### Poisson's ratio, bulk modulus and estimated Vickers hardness of crystals that contain germanium

Below are 10 crystals that contain germanium with their Poisson's ratio, bulk modulus and estimated Vickers hardness, each calculated with r2SCAN using the unnamed plane-wave code.

```json
[
  {"crystal": "SiGe (Imm2)", "Poisson's ratio": 0.20, "bulk modulus (GPa)": 84.60, "estimated Vickers hardness (GPa)": 9.55},
  {"crystal": "SiGe5 (P-3m1)", "Poisson's ratio": 0.19, "bulk modulus (GPa)": 76.15, "estimated Vickers hardness (GPa)": 8.85},
  {"crystal": "Si2GeSn (P31m)", "Poisson's ratio": 0.22, "bulk modulus (GPa)": 72.85, "estimated Vickers hardness (GPa)": 7.65},
  {"crystal": "Ge7C (Pmn2_1)", "Poisson's ratio": 0.21, "bulk modulus (GPa)": 81.97, "estimated Vickers hardness (GPa)": 8.82},
  {"crystal": "GeC7 (P-43m)", "Poisson's ratio": 0.13, "bulk modulus (GPa)": 333.02, "estimated Vickers hardness (GPa)": 49.81},
  {"crystal": "Ge2SnN4 (P2_1/m)", "Poisson's ratio": 0.34, "bulk modulus (GPa)": 171.14, "estimated Vickers hardness (GPa)": 9.17},
  {"crystal": "SiGe6Sn5 (P31m)", "Poisson's ratio": 0.23, "bulk modulus (GPa)": 57.98, "estimated Vickers hardness (GPa)": 5.86},
  {"crystal": "Si3Ge4Sn (P-43m)", "Poisson's ratio": 0.21, "bulk modulus (GPa)": 74.84, "estimated Vickers hardness (GPa)": 8.20},
  {"crystal": "Si7Ge5 (P3m1)", "Poisson's ratio": 0.20, "bulk modulus (GPa)": 86.43, "estimated Vickers hardness (GPa)": 9.64},
  {"crystal": "Si7Ge4C (Cm)", "Poisson's ratio": 0.22, "bulk modulus (GPa)": 94.62, "estimated Vickers hardness (GPa)": 10.03}
]
```

GeC7 has the highest estimated Vickers hardness in the table (49.81 GPa), and SiGe6Sn5 has the lowest (5.86 GPa). Where the bulk modulus is higher, the estimated Vickers hardness is mostly higher as well. Compare Ge2SnN4 and Si7Ge5: the bulk modulus is 171.14 GPa against 86.43 GPa, the estimated Vickers hardness 9.17 GPa against 9.64 GPa, so Ge2SnN4 combines a higher bulk modulus with an estimated Vickers hardness that is lower. Averaged over the 3 crystals that contain carbon, the estimated Vickers hardness is 22.89 GPa. The remaining crystals average 8.42 GPa.